**Crystals that contain hafnium compared by minimum direct gaps**

The table lists the minimum direct gaps of 7 crystals that contain hafnium, calculated with LDA in GPAW 26.7.0. All structures were relaxed with PBEsol before these calculations. We obtain the mean atomic mass from the formula, not from the calculations. These results say nothing about whether every crystal here can actually be made. Some are known only from calculations.

| crystal | structure | mean atomic mass (u) | minimum direct gap (eV) |
|---|---|---|---|
| HfSiO4 | P2 | 45 | 4.564 |
| CaHfAl2O6 | Imm2 | 37 | 4.072 |
| SrHfAl2O6 | Imm2 | 42 | 3.941 |
| BaHfAl2O6 | Imm2 | 47 | 3.734 |
| Sr2ZrHfO6 | Pmm2 | 54 | 3.726 |
| ZrHfO4 | P2_1/c | 56 | 3.616 |
| HfTi2Pb3O9 | P4mm | 69 | 1.901 |

The table shows a tendency for the mean atomic mass to decrease as the minimum direct gap increases. Compare HfSiO4 with CaHfAl2O6: HfSiO4 has the larger minimum direct gap (4.564 eV versus 4.072 eV) but the higher mean atomic mass (45 u versus 37 u). Along CaHfAl2O6 4.072 eV, SrHfAl2O6 3.941 eV, BaHfAl2O6 3.734 eV, one element descends its group and the minimum direct gap falls step by step.